## On the band gap and electron affinity of films with (10-10) faces

The following table holds calculated band gap and electron affinity for 7 films with (10-10) faces. The calculations used LDA and were run in GPAW 26.7.0. All structures used here had first been relaxed with PBE.

| crystal | crystal structure | film | band gap (eV) | electron affinity (eV) |
|---|---|---|---|---|
| GaSb(10-10) | wurtzite | 15.2 Å | 0.307 | 4.39 |
| MgZnO2(10-10) | R-3m | 4.4 Å | 0.875 | 3.66 |
| ZnO(10-10) | wurtzite | 5.7 Å | 1.285 | 4.99 |
| GaP(10-10) | wurtzite | 13.4 Å | 1.317 | 4.08 |
| CdTe(10-10) | wurtzite | 4.0 Å | 1.582 | 4.05 |
| SiC(10-10) | wurtzite | 5.4 Å, H-capped | 3.455 | 1.66 |
| BN(10-10) | wurtzite | 8.8 Å | 3.670 | 2.99 |

With 4.99 eV, ZnO(10-10) has the largest electron affinity of all, while the electron affinity of SiC(10-10), 1.66 eV, is the smallest in the table. As a tendency, the band gap is smaller in those crystals whose electron affinity is larger. GaP(10-10) and MgZnO2(10-10) go against this tendency: GaP(10-10) has the larger electron affinity of the two (4.08 eV against 3.66 eV), yet its band gap, 1.317 eV, is larger than that of MgZnO2(10-10), 0.875 eV.